## Calculated volume per atom, formation energy and density for crystals of three elements

This table lists the volume per atom, formation energy and density of 14 crystals of three elements, calculated with AM05 in SIESTA 5.4.2. The mean atomic mass is not a calculated result. It follows directly from the chemical formula.

```
crystal            mean atomic mass (u)  volume per atom (Å³)  formation energy (eV/atom)  density (g/cm³)
AuHgGe8 (C222)                       98                  19.6                       0.122             8.28
Ni3Ag3Sn2 (Pmm2)                     92                  15.5                       0.083             9.89
VGeSn (Fdd2)                         81                  17.0                       0.015             7.90
PbSbS2 (P6_3/mmc)                    98                  27.6                      −0.062             5.92
GaIn5Sb6 (Cm)                       115                  34.4                      −0.099             5.54
In3As2P (P3m1)                       88                  27.9                      −0.226             5.21
MnCrP8 (C2)                          35                  14.6                      −0.361             4.04
La4Bi3Sb (Pm-3m)                    163                  35.0                      −1.081             7.74
FePO3 (R3m)                          27                  12.5                      −1.298             3.57
Zn2GeO4 (I-42m)                      38                  13.2                      −1.471             4.81
SiPbO4 (Pmn2_1)                      50                  11.0                      −1.487             7.51
TiGeO4 (Pmmm)                        31                  10.1                      −2.414             5.07
MgTi2O5 (Cmcm)                       25                  11.4                      −3.149             3.63
Ca3BeF8 (Cmmm)                       23                  12.2                      −3.567             3.19
```

A higher formation energy goes, for most of the crystals, with a higher density. The tendency does not hold for MnCrP8 and SiPbO4. Although the formation energy of MnCrP8 is higher (−0.361 eV/atom compared with −1.487 eV/atom), its density, 4.04 g/cm³, is lower than that of SiPbO4, 7.51 g/cm³. GaIn5Sb6 and La4Bi3Sb also do not follow the tendency. The formation energy of GaIn5Sb6 is −0.099 eV/atom and that of La4Bi3Sb is −1.081 eV/atom, so GaIn5Sb6 has the higher formation energy. Its density, however, is 5.54 g/cm³, which is lower than the 7.74 g/cm³ of La4Bi3Sb. Averaged over the 5 crystals that contain oxygen, the formation energy is −1.964 eV/atom, while the remaining crystals average −0.575 eV/atom. Within the table, the formation energy is highest for AuHgGe8, at 0.122 eV/atom, and lowest for Ca3BeF8, at −3.567 eV/atom.